# Calculated minimum direct gaps of crystals of space group Pmm2

We calculated the minimum direct gaps of 7 crystals of space group Pmm2. The calculations used PBEsol+D3 and were run in GPAW. Relaxation of the structures was done earlier, with PBE. The mean atomic mass column is not computed. It is fixed by the chemical formula.

| crystal | minimum direct gap (eV) | mean atomic mass (u) |
|---|---|---|
| CdHgPCl | 1.122 | 94.86 |
| MgZn3Te4 | 1.199 | 91.36 |
| Mg2CdHgSe4 | 0.789 | 84.69 |
| Al2In2SbAs2P | 0.336 | 73.27 |
| MgZn3Se4 | 1.317 | 67.04 |
| MgZn3S4 | 2.124 | 43.59 |
| MgZn3O4 | 1.075 | 35.56 |

The minimum direct gap does not follow the mean atomic mass in any clear way here.